# Minimum optical phonon frequency, Young's modulus and elastic constant C44 calculated for crystals of space group F-43m

This table records the calculated minimum optical phonon frequency, Young's modulus and elastic constant C44 for 8 crystals of space group F-43m. All calculations were done with PET-OMAD-S in UPET 0.3.1.

| crystal | min. optical phonon at Γ (cm⁻¹) | Young's modulus (GPa) | C44 (GPa) |
|---|---|---|---|
| LiMgPtSn | 118 | 102.6 | 71.8 |
| ZrAl2Ru | 141 | 95.3 | 75.8 |
| TiSi5N8 | 275 | 387.4 | 203.6 |
| Li2GaPt | 154 | 87.4 | 60.0 |
| HfTlIrRu | 136 | 226.3 | 113.0 |
| Li2AlPt | 211 | 99.0 | 59.8 |
| Li2PdSb | 135 | 71.8 | 57.9 |
| NbRuMo2 | 136 | 233.0 | 84.4 |

TiSi5N8 gave the highest Young's modulus of all the crystals listed (387.4 GPa), and Li2PdSb gave the lowest Young's modulus (71.8 GPa). Across the table, the elastic constant C44 was generally higher for crystals whose Young's modulus was higher. LiMgPtSn did not follow this tendency. Its Young's modulus was higher than that of ZrAl2Ru (102.6 GPa against 95.3 GPa), yet its elastic constant C44 was lower, at 71.8 GPa against 75.8 GPa. We compared the 4 crystals that contain lithium with the rest: their mean Young's modulus was 90.2 GPa, compared with 235.5 GPa for the others.